The distance to the site's neighbours and change in volume per atom of boron-doped crystals from calculation

For 11 boron-doped crystals, the table gives the distance to the site's neighbours and change in volume per atom as calculated with PET-OMat-S in UPET.

```json
[
  {"crystal": "ZrSiO4", "crystal structure": "I4_1/amd", "defect": "B-doped, cell of 48 atoms", "mean distance to neighbours (Å)": 1.51, "change in volume (%)": -1.3},
  {"crystal": "C", "crystal structure": "diamond", "defect": "B-doped, cell of 54 atoms", "mean distance to neighbours (Å)": 1.59, "change in volume (%)": 0.6},
  {"crystal": "Si3N4", "crystal structure": "P6_3/m", "defect": "B-doped, cell of 28 atoms", "mean distance to neighbours (Å)": 1.62, "change in volume (%)": -2.4},
  {"crystal": "Si3C", "crystal structure": "Imm2", "defect": "B-doped, cell of 32 atoms", "mean distance to neighbours (Å)": 1.78, "change in volume (%)": -3.2},
  {"crystal": "Si4GeSnC4", "crystal structure": "Cm", "defect": "B-doped, cell of 30 atoms", "mean distance to neighbours (Å)": 2.01, "change in volume (%)": 1.3},
  {"crystal": "Si4Ge", "crystal structure": "R-3m", "defect": "B-doped, cell of 30 atoms", "mean distance to neighbours (Å)": 2.09, "change in volume (%)": -2.8},
  {"crystal": "Si2Ge", "crystal structure": "Cm", "defect": "B-doped, cell of 24 atoms", "mean distance to neighbours (Å)": 2.11, "change in volume (%)": -3.6},
  {"crystal": "GaCuSe2", "crystal structure": "I-42d", "defect": "B-doped, cell of 32 atoms", "mean distance to neighbours (Å)": 2.11, "change in volume (%)": -0.4},
  {"crystal": "Si7Ge6Sn", "crystal structure": "R3m", "defect": "B-doped, cell of 42 atoms", "mean distance to neighbours (Å)": 2.17, "change in volume (%)": -2.0},
  {"crystal": "TaNb3N4", "crystal structure": "P-6m2", "defect": "B-doped, cell of 32 atoms", "mean distance to neighbours (Å)": 2.26, "change in volume (%)": 0.9},
  {"crystal": "MgSnSb2", "crystal structure": "R3m", "defect": "B-doped, cell of 28 atoms", "mean distance to neighbours (Å)": 2.36, "change in volume (%)": -4.8}
]
```

The distance to the site's neighbours is largest for B-doped MgSnSb2 (2.36 Å) and smallest for B-doped ZrSiO4 (1.51 Å). For these crystals, distance to the site's neighbours and change in volume per atom are not clearly related.